Crystals of space group P-3m1 that contain sulfur: lattice parameter a, band gap and density

For 14 crystals of space group P-3m1 that contain sulfur, lattice parameter a, band gap and density were calculated with HSE06 using the unnamed plane-wave code and are tabulated below. Mean atomic masses follow from the formulas, not from the calculations.

```
crystal    a (Å)  mean atomic mass (u)  band gap (eV)  density (g/cm³)
Ca2SF2      3.93                    30           4.78              2.9
CaCu2S2     3.93                    46           2.38              4.4
Sr2MgS3     4.07                    49           3.45              3.4
MgCdS2      3.74                    50           2.48              4.4
Y2S3        4.33                    55           2.66              3.9
Ba2MgS3     4.24                    66           2.94              4.0
Sc3Sb2S     3.97                    68           0.00              5.1
MgPb2S3     4.02                    89           0.95              6.3
Y3Sb2S      4.22                    90           0.00              5.6
MgPb2SeS2   4.07                    97           0.81              6.6
CdPb2SeS2   4.14                   112           1.17              7.4
La3Sb2S     4.47                   115           0.00              6.1
HgPb2SeS2   4.17                   126           0.75              8.3
Lu3Sb2S     4.15                   133           0.00              8.8
```

Mean band gap: 0.00 eV for the 4 crystals that contain antimony, 2.24 eV for the rest. A higher mean atomic mass tends to go with a smaller band gap, with some exceptions. Compared with Sc3Sb2S, CdPb2SeS2 has the higher mean atomic mass (112 u against 68 u), yet its band gap of 1.17 eV is larger than the 0.00 eV of Sc3Sb2S.

Whether all of these crystals can be made does not follow from the calculations. Some are known only on paper.